### Calculated volume per atom and density of crystals of space group I4/mmm

The table collects calculated volume per atom and density for 9 crystals of space group I4/mmm. The method was PBEsol, and the program VASP.

| crystal | volume per atom (Å³) | density (g/cm³) |
|---|---|---|
| MnN | 8.53 | 6.711 |
| TaAl2Ni | 14.43 | 8.446 |
| Ca2Cu6P5 | 14.64 | 5.377 |
| CeNi2Ge2 | 16.04 | 8.341 |
| MgAg6 | 16.89 | 9.431 |
| ScAl2GaAs4 | 19.01 | 5.114 |
| NaGa4 | 19.48 | 5.148 |
| BaZn2Si2 | 19.75 | 5.453 |
| Cd | 21.39 | 8.727 |

The density ranges from 5.114 g/cm³ for ScAl2GaAs4 to 9.431 g/cm³ for MgAg6. Ordering the crystals by volume per atom does not bring any evident order to their density.

Density follows directly from two quantities: the mean atomic mass and the volume per atom. Dividing the first, in u, by the second, in Å³, and multiplying by 1.6605 yields g/cm³. With a volume per atom of 14.43 Å³, TaAl2Ni is very close to Ca2Cu6P5, at 14.64 Å³. The density is another matter: 8.446 g/cm³ for TaAl2Ni, 5.377 g/cm³ for Ca2Cu6P5.